Computed values of lattice parameter a and band gap for crystals of space group R3

The table lists the lattice parameter a and band gap of 16 crystals of space group R3, all calculated with BLYP in SIESTA 5.4.2.

| crystal | a (Å) | band gap (eV) |
|---|---|---|
| KNaTaNbO6 | 5.72 | 2.2 |
| Mn2NiSnO6 | 5.28 | 0.0 |
| HfTiAlCuO6 | 5.24 | 1.1 |
| Hf2AlCuO6 | 5.38 | 1.9 |
| KLiNb2O6 | 5.69 | 2.5 |
| Mn3CrO6 | 5.09 | 0.0 |
| NaLiNb2O6 | 5.45 | 3.0 |
| LaGa2BiO6 | 5.70 | 2.4 |
| Na2TaNbO6 | 5.59 | 2.6 |
| V3CrO6 | 5.06 | 0.0 |
| LiNb2AgO6 | 5.51 | 2.2 |
| Ti2AlCuO6 | 5.12 | 1.1 |
| ScGa2BiO6 | 5.50 | 2.3 |
| Mn2CdSnO6 | 5.44 | 0.0 |
| Sc3BiO6 | 5.61 | 3.1 |
| Mn2CoSnO6 | 5.26 | 0.0 |

The calculated lattice parameter a was largest for KNaTaNbO6 (5.72 Å) and smallest for V3CrO6 (5.06 Å). Where the lattice parameter a was larger, the band gap was usually larger too.

The tendency did not hold for KNaTaNbO6 and NaLiNb2O6. KNaTaNbO6 had a lattice parameter a of 5.72 Å and a band gap of 2.2 eV, while NaLiNb2O6 had 5.45 Å and 3.0 eV, so the larger lattice parameter a came with the smaller band gap. The lattice parameter a of NaLiNb2O6, 5.45 Å, was close to that of Mn2CdSnO6, 5.44 Å. Their band gaps differed clearly, however: 3.0 eV against 0.0 eV.